**Elastic constant C11, minimum optical phonon frequency and elastic constant C13 computed for crystals that contain antimony**

Calculations with LDA in SIESTA give the elastic constant C11, minimum optical phonon frequency and elastic constant C13 of the 7 crystals that contain antimony shown in the table.

```json
[
  {"crystal": "SiPbSbAs", "structure": "R3m", "C11 (GPa)": 65, "min. optical phonon at Γ (cm⁻¹)": 39.0, "C13 (GPa)": 9.25},
  {"crystal": "AlSbP2", "structure": "R3m", "C11 (GPa)": 91, "min. optical phonon at Γ (cm⁻¹)": 47.7, "C13 (GPa)": 15.59},
  {"crystal": "Zn2SbBr", "structure": "R3m", "C11 (GPa)": 69, "min. optical phonon at Γ (cm⁻¹)": 28.9, "C13 (GPa)": 22.97},
  {"crystal": "Ca4SbPO", "structure": "I4mm", "C11 (GPa)": 134, "min. optical phonon at Γ (cm⁻¹)": 97.8, "C13 (GPa)": 31.92},
  {"crystal": "ScGaSb2", "structure": "P3m1", "C11 (GPa)": 65, "min. optical phonon at Γ (cm⁻¹)": 23.4, "C13 (GPa)": 40.10},
  {"crystal": "InSb2BrO4", "structure": "P4/mmm", "C11 (GPa)": 192, "min. optical phonon at Γ (cm⁻¹)": 63.7, "C13 (GPa)": 45.01},
  {"crystal": "GeSb2O6", "structure": "P-31m", "C11 (GPa)": 249, "min. optical phonon at Γ (cm⁻¹)": 95.1, "C13 (GPa)": 69.57}
]
```

As a rule, though not without exception, a crystal with a higher minimum optical phonon frequency also has a higher elastic constant C11. The trend does not hold for every pair. SiPbSbAs has the higher minimum optical phonon frequency (39.0 cm⁻¹ against 28.9 cm⁻¹), yet its elastic constant C11 is lower than that of Zn2SbBr (65 GPa against 69 GPa). Split the table into the 3 crystals that contain oxygen and the rest. The mean elastic constant C11 is 192 GPa for the first group and 72 GPa for the second.

These results say nothing about whether each crystal can be made, and some of the crystals are known only from calculations.